The density of states near the Fermi level and work function of films that contain titanium compared

The density of states near the Fermi level and work function of 7 films that contain titanium were calculated with BLYP in VASP 6.6.1, and the results are collected in the following table. The crystal structures used here had been relaxed beforehand with another method, r2SCAN.

```
crystal        crystal structure    film  DOS within 0.2 eV of the Fermi level (states/eV per atom)  work function (eV)
Ti2Pd(101)                I4/mmm  14.7 Å                                                      0.966               3.000
TiRu(110)              CsCl type  10.8 Å                                                      0.716               4.122
TiTaSi4(010)                Amm2   7.1 Å                                                      0.491               4.340
Ti3N2(0001)                 R-3c   9.5 Å                                                      0.838               4.201
Ti3Sn(10-11)            P6_3/mmc  10.3 Å                                                      1.411               3.197
TiCrC2(11-20)               R-3m   8.8 Å                                                      0.489               4.172
TiAl2(010)                  Pmmn   9.4 Å                                                      0.846               3.609
```

The work function ranges from 3.000 eV for Ti2Pd(101) up to 4.340 eV for TiTaSi4(010). As a rule, though not without exceptions, a larger work function goes together with a lower density of states near the Fermi level in this table. One exception is TiTaSi4(010) compared with TiCrC2(11-20). Its work function of 4.340 eV exceeds the 4.172 eV of TiCrC2(11-20), while its density of states near the Fermi level of 0.491 states/eV per atom is higher than the 0.489 states/eV per atom of TiCrC2(11-20).